## Crystals of space group P-3m1: calculated effective hole mass, electronic permittivity, volume per atom and birefringence

We calculated the effective hole mass, electronic permittivity, volume per atom and birefringence of 10 crystals of space group P-3m1 with PBEsol in the unnamed plane-wave code, and the table collects the results.

| crystal | hole mass (mₑ) | electronic relative permittivity | volume per atom (Å³) | birefringence, extraordinary less ordinary index |
|---|---|---|---|---|
| SrMg2F6 | 3.09 | 2.3 | 12.0 | 0.0000 |
| SrCa2F6 | 2.25 | 2.3 | 14.2 | 0.0033 |
| Cs3Bi2Br9 | 1.23 | 4.2 | 38.0 | -0.0017 |
| Y2O3 | 0.89 | 4.5 | 13.3 | -0.0423 |
| Lu2O3 | 0.84 | 4.6 | 12.5 | -0.0363 |
| Ba2Ti3PbO9 | 0.79 | 7.3 | 12.4 | -0.0102 |
| Cs3SrPb2Cl9 | 0.54 | 3.3 | 35.5 | -0.0111 |
| Ba3SeS2 | 0.54 | 5.2 | 32.8 | -0.0029 |
| Ba2MgS3 | 0.51 | 5.6 | 26.4 | 0.0239 |
| SrCa2As2 | 0.50 | 7.5 | 29.6 | 0.1062 |

A higher electronic permittivity tends to go with a smaller effective hole mass in this table. The tendency does not hold for Lu2O3 and Cs3SrPb2Cl9. Although Lu2O3 has the higher electronic permittivity, 4.6 compared with 3.3, its effective hole mass of 0.84 mₑ is larger than the 0.54 mₑ of Cs3SrPb2Cl9.

The effective hole mass ranges from 0.50 mₑ for SrCa2As2 to 3.09 mₑ for SrMg2F6. Of the crystals listed, 4 contain strontium. Their mean effective hole mass is 1.59 mₑ, compared with 0.80 mₑ for the others.